We calculated change in volume per atom and distance to the site's neighbours for 8 manganese-doped crystals. The method was PBEsol. The program was VASP. The results are listed below.

```
crystal  crystal structure                      defect  change in volume (%)  mean distance to neighbours (Å)
NaAgCl2               P3m1  Mn-doped, cell of 36 atoms                  3.45                             2.49
Co                     fcc  Mn-doped, cell of 27 atoms                  0.81                             2.48
Al7Co                  P-1  Mn-doped, cell of 32 atoms                  0.59                             2.72
TlNi2S2             I4/mmm  Mn-doped, cell of 25 atoms                  0.48                             2.18
TaMoN2               P-3m1  Mn-doped, cell of 36 atoms                 -0.26                             2.18
Os                     hcp  Mn-doped, cell of 36 atoms                 -0.60                             2.67
MoC                WC type  Mn-doped, cell of 36 atoms                 -1.15                             2.13
Ga3SbS4             I4/mmm  Mn-doped, cell of 32 atoms                 -3.17                             2.50
```

The distance to the site's neighbours ranges from 2.13 Å for Mn-doped MoC to 2.72 Å for Mn-doped Al7Co. The distance to the site's neighbours does not follow the change in volume per atom in any clear way here.